Listed below are the minimum direct gaps of 9 crystals that contain magnesium, as calculated with PBE0@PBE in GPAW. These calculations start from structures that had already been relaxed with PBEsol. The mean atomic mass is not a result of the calculations. It follows directly from the chemical formula.

```
crystal	mean atomic mass (u)	minimum direct gap (eV)
MgTaNbO6 (P-42_1m)	43.8	5.1
MgZnTe2 (R3m)	86.2	2.9
MgCdSn2O6 (R3)	47.0	4.1
MgZn4CdS6 (C2)	49.2	4.0
MgZn2CdS4 (P3m1)	49.5	3.5
Y2MgGeO6 (P4/mmm)	37.1	5.6
MgCd2Te3 (Imm2)	105.3	2.7
MgGeO3 (R-3)	29.0	6.6
MgSnO3 (cubic perovskite)	38.2	4.4
```

Crystals with a higher mean atomic mass mostly have a smaller minimum direct gap, though not every pair follows this. One exception is MgTaNbO6: its mean atomic mass is higher than that of MgSnO3 (43.8 u against 38.2 u), yet its minimum direct gap is larger, at 5.1 eV against 4.4 eV. At the top end of the minimum direct gap range stands MgGeO3 with 6.6 eV. The bottom end is MgCd2Te3 with 2.7 eV.